Calculated mean nearest-neighbour distance, formation energy and density of crystals that contain antimony

Below are 13 crystals that contain antimony with their mean nearest-neighbour distance, formation energy and density. All values come from LDA calculations run in GPAW 26.7.0.

| crystal | structure | mean nearest-neighbour distance (Å) | formation energy (eV/atom) | density (g/cm³) |
|---|---|---|---|---|
| Li2NbSbO6 | R-3 | 1.957 | −2.460 | 5.3 |
| CaHg2Sb2 | P-3m1 | 2.890 | −0.368 | 8.4 |
| GeBiSbS4 | I-4m2 | 2.656 | −0.307 | 5.6 |
| CoSb | NiAs type | 2.526 | −0.273 | 9.5 |
| GeSb2Se4 | I-4m2 | 2.764 | −0.168 | 6.1 |
| Bi2SbSe3 | P-3m1 | 2.969 | −0.161 | 8.4 |
| SbAsTe2S | R3m | 2.802 | −0.149 | 6.3 |
| Al3InSb4 | P-43m | 2.662 | −0.137 | 4.8 |
| GaIn3Sb4 | P-43m | 2.695 | −0.098 | 5.9 |
| Tl4Bi3Sb | I4/mmm | 3.297 | 0.021 | 11.4 |
| In3Sb | Cu3Au type | 3.288 | 0.040 | 7.7 |
| Tl2BiSb | P-4m2 | 2.864 | 0.181 | 8.4 |
| B2SbN | P-6m2 | 1.898 | 1.570 | 3.8 |

The mean nearest-neighbour distance is largest for Tl4Bi3Sb and smallest for B2SbN, with values of 3.297 Å and 1.898 Å. Crystals with a higher density mostly have a larger mean nearest-neighbour distance as well. Compare CoSb and SbAsTe2S: the density of CoSb is higher (9.5 g/cm³ against 6.3 g/cm³), while its mean nearest-neighbour distance of 2.526 Å is smaller than the 2.802 Å of SbAsTe2S.